Using r2SCAN as implemented in GPAW, we obtain the effective electron mass and band gap of 6 crystals of four elements, shown in the table.

```
crystal             electron mass (mₑ)  band gap (eV)
KNaSb2O6 (R3)                    0.425            3.5
HfZn2SnO6 (R3)                   0.316            3.4
SiGe2SnO8 (Pm)                   0.282            2.6
Mg4Te2SeS (P3m1)                 0.243            2.3
CsCdBr2Cl (P4/mmm)               0.217            1.6
Pb4TeSe2S (P4/mmm)               0.148            0.3
```

Ranked by effective electron mass, the crystals fall in precisely the order they take when ranked by band gap.